**Computed mean nearest-neighbour distances for crystals of space group C2/m**

The following table contains the mean nearest-neighbour distances of 12 crystals of space group C2/m. These values were obtained by calculation with rigid-ion Morse, run in LAMMPS 22 Jul 2025. The mean atomic mass did not come from the calculations. It was obtained directly from the formula of each crystal.

| crystal | mean atomic mass (u) | mean nearest-neighbour distance (Å) |
|---|---|---|
| Ca5Zn2O7 | 31.7 | 2.202 |
| Mg3MnO4 | 24.0 | 2.125 |
| Mg4NiO5 | 23.6 | 2.110 |
| MgSnO3 | 38.2 | 1.980 |
| Mg4ZrSiO8 | 24.6 | 1.924 |
| Zr2TiSiO8 | 32.2 | 1.893 |
| MgTiO3 | 24.0 | 1.891 |
| ZrSiGe2O8 | 32.7 | 1.875 |
| Mg2Ge3O8 | 30.3 | 1.871 |
| Sc2Ti2O7 | 27.1 | 1.841 |
| ZrSi3O8 | 25.3 | 1.799 |
| Mg2Si2GeO8 | 23.5 | 1.708 |

Across these crystals, the mean atomic mass varied without any evident pattern with respect to the mean nearest-neighbour distance. The mean nearest-neighbour distance ranged from 1.708 Å for Mg2Si2GeO8 to 2.202 Å for Ca5Zn2O7. Although their mean nearest-neighbour distance was almost identical, 1.891 Å for MgTiO3 and 1.875 Å for ZrSiGe2O8, the two differed clearly in mean atomic mass, with 24.0 u against 32.7 u.